Elastic constant C13, Young's modulus and volume per atom of crystals of three elements

For 12 crystals of three elements we calculated the elastic constant C13, Young's modulus and volume per atom with PET-MAD-S 1.6+D3(BJ), running UPET, and the results are summarised below.

```
crystal    structure  C13 (GPa)  Young's modulus (GPa)  volume per atom (Å³)
KLaBr4          R-3m         14                  27.65                  34.6
Bi5SbTe6        P3m1         23                  40.63                  34.3
ZnSnSe2          R3m          9                  45.04                  27.3
Ga2TeSe          R3m         10                  45.55                  27.2
Zn2PBr          P3m1         11                  46.14                  23.1
Li5Br2Cl3       R-3m         18                  56.04                  17.7
In6BAs7          R3m         36                  64.22                  26.0
Pt3SnS8        P-3m1         23                  79.39                  19.7
AlGa2As3        P3m1         32                 101.40                  22.5
Zr3Si3N8        R-3m        147                 220.61                  10.8
MgGeO3           R-3         84                 272.53                   9.6
ZnMoN2      P6_3/mmc        146                 353.27                   9.6
```

Crystals with a higher Young's modulus tend to have a smaller volume per atom. Compare AlGa2As3 and Li5Br2Cl3: 101.40 GPa against 56.04 GPa for the Young's modulus, but 22.5 Å³ against 17.7 Å³ for the volume per atom, so the volume per atom of AlGa2As3 is larger despite its higher Young's modulus.